## A comparison of mean nearest-neighbour distance and formation energy in crystals that contain tungsten

The table below lists the mean nearest-neighbour distance and formation energy of 11 crystals that contain tungsten, calculated with WC in SIESTA 5.4.2.

```
crystal   structure  mean nearest-neighbour distance (Å)  formation energy (eV/atom)
WO3       ReO3 type                                1.907                      -2.190
Ta3Pt5W2     P4/mmm                                2.765                      -0.462
W2C            Pbcn                                2.105                      -0.101
WMoO6          P4mm                                1.825                      -2.109
WMoSe6         P4mm                                2.352                       0.214
ZrWTe8         P422                                2.876                      -0.246
NbCrW2C4       Pmm2                                2.141                      -0.163
RuWO4          Cmmm                                1.961                      -1.667
WO3            Im-3                                1.907                      -2.190
NbWO5          Pmmm                                1.920                      -2.422
W3MoO12        Pmm2                                1.828                      -2.238
```

The highest formation energy in the table belongs to WMoSe6, with 0.214 eV/atom. At the other end of the range lies NbWO5, with -2.422 eV/atom. Crystals with a higher formation energy tend to have a larger mean nearest-neighbour distance as well, although the trend is not without exceptions.

An exception is WMoO6. Its formation energy (-2.109 eV/atom) is higher than that of NbWO5 (-2.422 eV/atom), yet its mean nearest-neighbour distance, 1.825 Å, is smaller than the 1.920 Å of NbWO5. A further exception concerns W2C and Ta3Pt5W2: W2C has the higher formation energy (-0.101 eV/atom against -0.462 eV/atom), yet its mean nearest-neighbour distance is smaller than that of Ta3Pt5W2 (2.105 Å against 2.765 Å). Crystals that contain oxygen, 6 in number, show a mean formation energy of -2.136 eV/atom, while the others show -0.152 eV/atom.